The following data cover 9 zinc vacancies. Their outward shift of the neighbours, maximum shift of a host atom and defect formation energy were calculated with PBE, using Quantum ESPRESSO.

| crystal | crystal structure | defect | mean outward shift of neighbours (Å) | max. shift of a host atom (Å) | defect formation energy (eV) |
|---|---|---|---|---|---|
| ZnAu | CsCl type | Zn vacancy, cell of 31 atoms | -0.050 | 0.050 | 0.1 |
| ZnS | I-4m2 | Zn vacancy, −1.2% biaxial strain in the (001) plane, cell of 31 atoms | -0.050 | 0.079 | 2.4 |
| ZnCdHgS3 | P3m1 | Zn vacancy, cell of 23 atoms | 0.029 | 0.168 | 3.7 |
| ZnSnAs2 | P3m1 | Zn vacancy, cell of 35 atoms | -0.169 | 0.169 | 1.8 |
| Zn6Te2Se3S | P3m1 | Zn vacancy (site 5 of 6), cell of 35 atoms | 0.098 | 0.190 | 2.9 |
| ZnO | R3m | Zn vacancy, +1% biaxial strain in the (111) plane, cell of 31 atoms | 0.218 | 0.227 | 2.4 |
| Zn3CdO4 | P3m1 | Zn vacancy (site 1 of 3), cell of 31 atoms | 0.203 | 0.231 | 5.1 |
| MgZn7O8 | P3m1 | Zn vacancy (site 4 of 7), cell of 47 atoms | 0.248 | 0.252 | 5.3 |
| MgZn5O6 | P3m1 | Zn vacancy (site 3 of 5), cell of 35 atoms | 0.277 | 0.371 | 5.4 |

There is a general tendency for a larger outward shift of the neighbours to be accompanied by a larger maximum shift of a host atom. The Zn vacancy in ZnAu is an exception: its outward shift of the neighbours is larger than that of the Zn vacancy in ZnSnAs2 (-0.050 Å against -0.169 Å), yet its maximum shift of a host atom is smaller (0.050 Å against 0.169 Å). For the 4 crystals that contain oxygen, the maximum shift of a host atom averages 0.270 Å. The remaining entries average 0.131 Å.

Only neutral defects are included, and their energies are stated relative to the pure elements as the source and sink of atoms.